Calculated volumes per atom for crystals with the wurtzite structure

Let's look at 13 crystals with the wurtzite structure. We use VASP with PBE to calculate their volumes per atom, and the table sums them up. The mean atomic mass in the table doesn't come from the calculations. We get it straight from the formula.

```
crystal  mean atomic mass (u)  volume per atom (Å³)
BSe                     44.89                 16.71
MgS                     28.18                 23.05
GaC                     40.87                 12.94
AlP                     28.98                 20.88
LiBr                    43.42                 25.56
InP                     72.90                 26.44
OsH                     95.62                  8.93
PbSe                   143.09                 36.84
AlO                     21.49                 19.94
NbAs                    83.91                 21.06
SiN                     21.05                  9.91
GaP                     50.35                 20.85
HfN                     96.25                 14.80
```

If we scan the volume per atom column, PbSe comes out on top and OsH ends up at the bottom. In this table, mean atomic mass and volume per atom don't track each other in any clear way. The volume per atom changes direction along this series, where only one element moves down its group: AlP 20.88 Å³, GaP 20.85 Å³, InP 26.44 Å³.